Change in volume per atom, distance to the site's neighbours and maximum gap near the Fermi level in a set of arsenic-doped crystals

We list 12 arsenic-doped crystals in the table below. Each row shows the change in volume per atom, distance to the site's neighbours and maximum gap near the Fermi level of one crystal. These values were computed with PBE in VASP.

```
crystal   crystal structure                                                               defect  change in volume (%)  mean distance to neighbours (Å)  max. gap near the Fermi level (eV)
Si                     Cmcm                                           As-doped, cell of 36 atoms                  0.30                           2.4512                               0.340
Cd4SeS3                Amm2                                           As-doped, cell of 32 atoms                 -0.04                           2.6237                               0.352
LiPSe2                   Cc  As-doped, +2.4% biaxial strain in the (100) plane, cell of 32 atoms                  0.26                           2.3491                               0.489
Si3Ge                 P-4m2                                           As-doped, cell of 32 atoms                  0.09                           2.4553                               0.496
Pb2TeSe                R-3m                                           As-doped, cell of 28 atoms                 -1.09                           3.0255                               0.523
CdTe               wurtzite                                           As-doped, cell of 36 atoms                 -1.33                           2.6280                               0.570
Cd2SeS                 P3m1                                           As-doped, cell of 36 atoms                  0.65                           2.6156                               0.593
Al2CS                   R3m   As-doped, −2% biaxial strain in the (0001) plane, cell of 28 atoms                  1.23                           2.3606                               0.646
BP                    I-4m2  As-doped, +1.6% biaxial strain in the (001) plane, cell of 32 atoms                  0.52                           2.0676                               1.002
SnP2O7                  P-1                                           As-doped, cell of 40 atoms                  2.61                           2.2802                               1.217
Li5CuSO2             P4/mmm                                           As-doped, cell of 36 atoms                  1.58                           2.6723                               1.771
CaS             zinc blende                                           As-doped, cell of 32 atoms                  1.26                           2.9038                               2.383
```

In most cases, the crystal with the larger change in volume per atom also has the larger maximum gap near the Fermi level. Compare As-doped Si with As-doped CdTe. The change in volume per atom is larger for As-doped Si (0.30 % against -1.33 %). The maximum gap near the Fermi level is smaller for As-doped Si (0.340 eV against 0.570 eV). This runs against the tendency. 4 crystals in the table contain selenium. Their mean maximum gap near the Fermi level is 0.489 eV. The mean for the other crystals is 1.053 eV.